# Values of density, volume per atom and minimum direct gap in crystals that contain tin

This entry gives the calculated density, volume per atom and minimum direct gap for 18 crystals that contain tin, obtained with PW91 in SIESTA. The calculations do not produce the mean atomic mass. The formula alone determines it.

| crystal | density (g/cm³) | volume per atom (Å³) | minimum direct gap (eV) | mean atomic mass (u) |
|---|---|---|---|---|
| Si9Sn (I-4m2) | 2.8 | 22.095 | 0.325 | 37 |
| SrSnS2 (Pmm2) | 4.2 | 26.767 | 0.474 | 68 |
| CdSn3O4 (Cm) | 6.3 | 17.607 | 0.501 | 67 |
| SnO2 (P6_3/mmc) | 2.7 | 30.587 | 0.692 | 50 |
| SrCaSn2O6 (P4/mmm) | 5.5 | 13.907 | 0.712 | 46 |
| HfSnO4 (P-4m2) | 8.5 | 11.801 | 1.551 | 60 |
| SnO2 (P6_222) | 3.6 | 23.237 | 1.575 | 50 |
| HfSnO4 (P2_1/c) | 7.7 | 12.900 | 1.979 | 60 |
| ZrTi2SnO8 (Pmm2) | 5.5 | 11.009 | 2.312 | 36 |
| Si2SnC3 (P3m1) | 4.6 | 12.592 | 2.460 | 35 |
| SrHfTiSnO6 (Pmm2) | 6.4 | 13.669 | 2.726 | 53 |
| HfSnPb2O6 (R3m) | 9.2 | 14.590 | 2.880 | 81 |
| Si2SnO6 (C222) | 3.0 | 16.473 | 3.038 | 30 |
| Ba2ZrSnO6 (Fm-3m) | 6.5 | 14.943 | 3.467 | 58 |
| Sr2HfSnO6 (I4/m) | 6.8 | 13.967 | 3.635 | 57 |
| Ba3Hf2SnO9 (P-3m1) | 7.7 | 14.808 | 4.117 | 69 |
| Li2SnF6 (P-31m) | 3.9 | 11.531 | 4.440 | 27 |
| Rb2SnF6 (P-3m1) | 4.1 | 17.968 | 4.829 | 45 |

At 9.2 g/cm³, the density of HfSnPb2O6 is the highest in the table. The lowest density belongs to SnO2 (P6_3/mmc), with 2.7 g/cm³. Crystals with a higher density tend to have a higher mean atomic mass as well, though not in every case. Against the trend, the mean atomic mass of Si2SnC3 is lower than that of SnO2 (P6_3/mmc), 35 u against 50 u, although its density is higher, 4.6 g/cm³ against 2.7 g/cm³. The atoms of SnO2 (P6_3/mmc) weigh more on average than those of Si2SnC3, but they also occupy more space (30.587 Å³ against 12.592 Å³ per atom). This makes SnO2 (P6_3/mmc) the less dense crystal. Averaged over the 6 crystals that contain hafnium, the density is 7.7 g/cm³. The remaining crystals average 4.4 g/cm³.